## Data set: change in volume per atom and density of states near the Fermi level of point defects in crystals that contain carbon

The data set covers 8 point defects in crystals that contain carbon. For each of them the change in volume per atom and density of states near the Fermi level were calculated in VASP with PBE, and the results are listed in the table.

| crystal | crystal structure | defect | change in volume (%) | DOS within 0.4 eV of the Fermi level (states/eV per atom) |
|---|---|---|---|---|
| Ti4VCN4 | R3m | 25% O | 2.15 | 0.513 |
| TaC | P6_3mc | B-doped, cell of 32 atoms | 0.61 | 0.368 |
| Ta3CN2 | Amm2 | 16.7% Bi | 5.62 | 0.355 |
| Ta2NbC3 | Immm | W-doped, cell of 30 atoms | −0.50 | 0.346 |
| Zr2HfCN2 | P3m1 | 12.5% P | 4.20 | 0.290 |
| Hf2CN | C2 | Se-doped, cell of 36 atoms | 3.28 | 0.230 |
| Zr4C3N | R-3m | 25% Hf | −1.05 | 0.172 |
| WC | WC type | P-doped, +0.5% biaxial strain in the (0001) plane, cell of 36 atoms | 1.04 | 0.135 |

The density of states near the Fermi level is highest for Ti4VCN4 with 25% O, with 0.513 states/eV per atom, and lowest for P-doped WC, with 0.135 states/eV per atom. There is no evident connection between the density of states near the Fermi level and the change in volume per atom of the crystals listed here.